# Computed surface energy and mean nearest-neighbour distance of films that contain phosphorus

For 10 films that contain phosphorus, the surface energy and mean nearest-neighbour distance were computed with UPET 0.3.1 using PET-OMAD-S. The values are collected in the table below.

\begin{tabular}{lrrrr}
\hline
crystal & crystal structure & film & surface energy (J/m²) & mean nearest-neighbour distance (Å) \\
\hline
GaInSbP(11-20) & P3m1 & 4.2 Å & 0.3 & 2.43 \\
In2SbP(11-20) & P3m1 & 6.6 Å & 0.4 & 2.60 \\
In3As2P(11-20) & P3m1 & 4.3 Å & 0.5 & 2.55 \\
AlIn2P3(010) & Cc & 3.5 Å & 0.6 & 2.39 \\
Hg2P3Cl(001) & C2/c & 11.2 Å & 0.6 & 2.40 \\
AlBP2(11-20) & P3m1 & 13.9 Å & 0.7 & 2.06 \\
InP(110) & zinc blende & 18.7 Å & 0.7 & 2.53 \\
B2PN(11-20) & R3m & 7.3 Å & 0.8 & 1.63 \\
Al3AsP2(100) & Pmn2\_1 & 5.9 Å & 1.0 & 2.36 \\
RuP4(001) & P-1 & 18.5 Å & 1.6 & 2.21 \\
\hline
\end{tabular}

The surface energy ranges from 0.3 J/m² for GaInSbP(11-20) to 1.6 J/m² for RuP4(001). Broadly speaking, surface energy and mean nearest-neighbour distance move in opposite directions: the crystals whose surface energy is higher mostly show a smaller mean nearest-neighbour distance. The tendency is not without exceptions. Thus In3As2P(11-20) has a higher surface energy than GaInSbP(11-20) (0.5 J/m² against 0.3 J/m²), yet its mean nearest-neighbour distance is larger: 2.55 Å compared with 2.43 Å. In the case of InP(110) and AlIn2P3(010), the trend fails as well. With 0.7 J/m², the surface energy of InP(110) is higher than that of AlIn2P3(010) (0.6 J/m²), whereas the mean nearest-neighbour distance of InP(110), at 2.53 Å, is larger than the 2.39 Å of AlIn2P3(010).